Below are mean nearest-neighbour distance, formation energy and density of 6 crystals of space group Imma that contain carbon. We calculated them with UPET at the PET-OMat-S level. The mean atomic mass is not a calculated result. It follows from the formula.

```
crystal  mean nearest-neighbour distance (Å)  mean atomic mass (u)  formation energy (eV/atom)  density (g/cm³)
Si5C2                                   1.89                  23.5                       0.324              2.0
Nb2CN                                   2.19                  53.0                      −0.764              7.8
Si2C                                    1.83                  22.7                       0.446              3.0
SiGeC                                   2.04                  37.6                       0.660              4.2
TiTaC2                                  2.20                  63.2                      −0.821              9.8
ZrHfC2                                  2.33                  73.4                      −0.958              9.5
```

In this table, the mean nearest-neighbour distance tends to drop as the formation energy rises. SiGeC breaks the pattern when set beside Si5C2. Its formation energy is higher (0.660 eV/atom against 0.324 eV/atom). Its mean nearest-neighbour distance, however, is larger (2.04 Å against 1.89 Å). Averaged over the 3 crystals that contain silicon, the formation energy is 0.477 eV/atom. For the rest it is −0.848 eV/atom.